## Results for crystals of space group P-3m1: formation energy and net spin moment per atom

I computed the formation energy and net spin moment per atom for 10 crystals of space group P-3m1 with PBEsol, using VASP, and collect the results in the following table. I obtained the mean atomic mass from the formula of each crystal, not from the calculations.

```json
[
  {"crystal": "Sr2CrGeO6", "formation energy (eV/atom)": -2.291, "mean atomic mass (u)": 39.6, "net moment per atom (μB)": 0.20},
  {"crystal": "Cu2AgF3", "formation energy (eV/atom)": -0.857, "mean atomic mass (u)": 48.7, "net moment per atom (μB)": 0.06},
  {"crystal": "Rb2ZnCoCl6", "formation energy (eV/atom)": -1.337, "mean atomic mass (u)": 50.8, "net moment per atom (μB)": 0.30},
  {"crystal": "TiCrWN3", "formation energy (eV/atom)": -0.857, "mean atomic mass (u)": 54.3, "net moment per atom (μB)": 0.31},
  {"crystal": "HfCrN2", "formation energy (eV/atom)": -1.024, "mean atomic mass (u)": 64.6, "net moment per atom (μB)": 0.59},
  {"crystal": "Ni5Pd", "formation energy (eV/atom)": 0.088, "mean atomic mass (u)": 66.6, "net moment per atom (μB)": 0.57},
  {"crystal": "Fe5Pt", "formation energy (eV/atom)": 0.117, "mean atomic mass (u)": 79.1, "net moment per atom (μB)": 2.21},
  {"crystal": "CaMn2Te3", "formation energy (eV/atom)": -0.456, "mean atomic mass (u)": 88.8, "net moment per atom (μB)": 1.59},
  {"crystal": "FeHgSb2", "formation energy (eV/atom)": 0.078, "mean atomic mass (u)": 125.0, "net moment per atom (μB)": 0.33},
  {"crystal": "VCrBi2", "formation energy (eV/atom)": 0.407, "mean atomic mass (u)": 130.2, "net moment per atom (μB)": 1.19}
]
```

Among these crystals, the net spin moment per atom of Fe5Pt is largest, at 2.21 μB, while that of Cu2AgF3 is smallest, at 0.06 μB. Crystals with a larger net spin moment per atom mostly have a higher mean atomic mass as well. Not every pair follows this. For HfCrN2 the net spin moment per atom is 0.59 μB and for FeHgSb2 it is 0.33 μB, so HfCrN2 has the larger net spin moment per atom, yet the mean atomic mass of HfCrN2, 64.6 u, is lower than that of FeHgSb2, 125.0 u.